Listed here are 7 films with (001) faces with their minimum direct gap and electron affinity. These are calculated values, obtained with PBE in VASP, not measurements. Before these calculations, the structures had been relaxed with another method, r2SCAN.

\begin{tabular}{lrrrr}
\hline
crystal & crystal structure & film & minimum direct gap (eV) & electron affinity (eV) \\
\hline
Si(001) & diamond & 6.8 Å, H-capped & 1.69 & 3.61 \\
InI(001) & Cmcm & 7.0 Å & 2.02 & 3.35 \\
ZrHfO4(001) & P-42\_1m & 19.3 Å & 3.51 & 2.03 \\
YSc4N5(001) & I4/m & 9.1 Å & 0.17 & 3.18 \\
LuVO4(001) & I4\_1/a & 5.5 Å & 2.97 & 4.43 \\
HfO2(001) & Pbca & 15.2 Å & 3.78 & 3.45 \\
Sc2TaNbO8(001) & Immm & 10.3 Å & 2.03 & 4.94 \\
\hline
\end{tabular}

Knowing the minimum direct gap of a crystal here tells one little about its electron affinity. Of the crystals listed, Sc2TaNbO8(001) has the largest electron affinity, at 4.94 eV, and ZrHfO4(001) has the smallest electron affinity, at 2.03 eV.